**Computed formation energy and lattice parameter a for crystals of space group I-42d**

For 7 crystals of space group I-42d, we calculated the formation energy and lattice parameter a with PBEsol+D3, using GPAW 26.7.0, and the results are collected in the table below.

| crystal | formation energy (eV/atom) | a (Å) |
|---|---|---|
| CdPbP2 | 0.074 | 5.90 |
| CdSnP2 | -0.124 | 5.83 |
| CdGeP2 | -0.131 | 5.67 |
| ZnGeAs2 | -0.136 | 5.61 |
| ZnSnAs2 | -0.157 | 5.78 |
| CdSiP2 | -0.242 | 5.60 |
| AgGaS2 | -0.603 | 5.62 |

The formation energy and the lattice parameter a largely move together, so a higher formation energy mostly comes with a larger lattice parameter a. The trend does not hold for CdGeP2 and ZnSnAs2. Although the formation energy of CdGeP2, -0.131 eV/atom, is higher than that of ZnSnAs2, -0.157 eV/atom, its lattice parameter a is smaller, at 5.67 Å against 5.78 Å. Along CdSiP2 5.60 Å, CdGeP2 5.67 Å, CdSnP2 5.83 Å, CdPbP2 5.90 Å, a series in which a single element moves down its group, the lattice parameter a increases step by step. Among these crystals, CdPbP2 has the largest lattice parameter a at 5.90 Å, while CdSiP2 has the smallest at 5.60 Å.